I ran PBEsol calculations in CP2K 2026.2 for 8 films that contain oxygen, and the table below gives the mean nearest-neighbour distance and band gap that came out of them.

| crystal | crystal structure | film | mean nearest-neighbour distance (Å) | band gap (eV) |
|---|---|---|---|---|
| CoPdO2(100) | R-3m | 7.2 Å | 1.892 | 0.0 |
| NbVCO(11-20) | R3m | 9.1 Å | 2.010 | 0.0 |
| ZnCdO2(010) | Pmc2_1 | 12.0 Å | 2.005 | 0.4 |
| Ta2O5(010) | Cmmm | 19.5 Å | 1.917 | 0.9 |
| ZnO(110) | P4_2/mnm | 9.8 Å | 1.911 | 1.1 |
| HfO2(001) | rutile | 8.0 Å | 1.978 | 3.3 |
| LiScO2(001) | P4_12_12 | 4.9 Å | 1.902 | 3.3 |
| LaTaO4(010) | P2/c | 17.0 Å | 1.983 | 3.9 |

Between the mean nearest-neighbour distance and the band gap I can see no clear relation in this table. The largest mean nearest-neighbour distance belongs to NbVCO(11-20) and the smallest mean nearest-neighbour distance belongs to CoPdO2(100), with values of 2.010 Å and 1.892 Å.